## Notes on films with (010) faces: ionisation energy and minimum direct gap

The table lists 12 films with (010) faces with their ionisation energy and minimum direct gap. All values were calculated with LDA in SIESTA. The structures used here come from an earlier relaxation with PBE.

```json
[
  {"crystal": "ZrHfO4(010)", "crystal structure": "P2_1/m", "film": "3.6 Å", "ionisation energy (eV)": 6.432, "minimum direct gap (eV)": 3.680},
  {"crystal": "Li2AlGaO4(010)", "crystal structure": "C2/m", "film": "5.8 Å", "ionisation energy (eV)": 6.611, "minimum direct gap (eV)": 3.092},
  {"crystal": "Zn4SeS3(010)", "crystal structure": "Cm", "film": "3.9 Å", "ionisation energy (eV)": 6.380, "minimum direct gap (eV)": 3.050},
  {"crystal": "Mg4Te3Se(010)", "crystal structure": "Cm", "film": "11.3 Å", "ionisation energy (eV)": 6.025, "minimum direct gap (eV)": 2.444},
  {"crystal": "K2TaAgS4(010)", "crystal structure": "Fddd", "film": "13.5 Å", "ionisation energy (eV)": 5.125, "minimum direct gap (eV)": 1.870},
  {"crystal": "AlGaInAs3(010)", "crystal structure": "Imm2", "film": "4.2 Å", "ionisation energy (eV)": 5.386, "minimum direct gap (eV)": 1.400},
  {"crystal": "Ge2SiN4(010)", "crystal structure": "P2_1/m", "film": "7.6 Å", "ionisation energy (eV)": 5.994, "minimum direct gap (eV)": 0.822},
  {"crystal": "GaIn5As6(010)", "crystal structure": "Cm", "film": "6.5 Å", "ionisation energy (eV)": 5.085, "minimum direct gap (eV)": 0.739},
  {"crystal": "GaAlSb2(010)", "crystal structure": "Cm", "film": "11.0 Å", "ionisation energy (eV)": 4.755, "minimum direct gap (eV)": 0.694},
  {"crystal": "Si3Ge(010)", "crystal structure": "Imm2", "film": "12.9 Å, H-capped", "ionisation energy (eV)": 4.545, "minimum direct gap (eV)": 0.657},
  {"crystal": "AlGa2SbAs2(010)", "crystal structure": "Cm", "film": "6.3 Å", "ionisation energy (eV)": 5.103, "minimum direct gap (eV)": 0.615},
  {"crystal": "Ba2Sn(010)", "crystal structure": "Pnma", "film": "11.4 Å", "ionisation energy (eV)": 1.555, "minimum direct gap (eV)": 0.389}
]
```

A trend is visible. Crystals with a larger minimum direct gap mostly show a higher ionisation energy. K2TaAgS4(010) is an exception. Its minimum direct gap is larger than that of Ge2SiN4(010) (1.870 eV against 0.822 eV). Yet its ionisation energy, 5.125 eV, is lower than that of Ge2SiN4(010), 5.994 eV. The minimum direct gap spans a range from 0.389 eV for Ba2Sn(010) to 3.680 eV for ZrHfO4(010).